For 12 point defects in crystals that contain oxygen, the change in volume per atom, distance to the site's neighbours and gap between filled and empty levels were calculated with PBE, using VASP 6.6.1, and the results are collected in the following table.

```
crystal    crystal structure                      defect  change in volume (%)  mean distance to neighbours (Å)  gap between filled and empty levels (eV)
SiO2                  P3_221                    16.7% Al                  7.14                           1.7426                                      0.00
BPO4                     I-4  Sn-doped, cell of 30 atoms                  6.17                           1.9552                                      0.02
TiSnPb2O6               I4mm                     8.33% F                  3.83                           2.2402                                      0.19
Ti2GaCuO6                 R3  In-doped, cell of 40 atoms                  2.59                           2.1734                                      0.95
MgCdSn2O6                 R3  Ag-doped, cell of 40 atoms                  2.15                           2.3132                                      0.00
Al2GaInO6                 R3                     8.33% N                  1.08                           1.9959                                      0.67
Si2GeSnO8               Pmmm  In-doped, cell of 48 atoms                  0.69                           2.0667                                      0.00
LuTaO4                  P2/c  Nb-doped, cell of 24 atoms                 -0.31                           2.0239                                      3.85
Ag4SO                  P-43m   N-doped, cell of 24 atoms                 -0.83                           2.0311                                      0.00
Zn3CdO4                 P3m1                       25% N                 -0.91                           2.0056                                      0.00
NaBiO3                   R-3  Li-doped, cell of 30 atoms                 -2.01                           2.4112                                      1.01
BaTiO3                  Amm2                      25% Ni                 -2.33                           1.9183                                      0.45
```

If the crystals are sorted by gap between filled and empty levels, the values of change in volume per atom show no recognisable trend.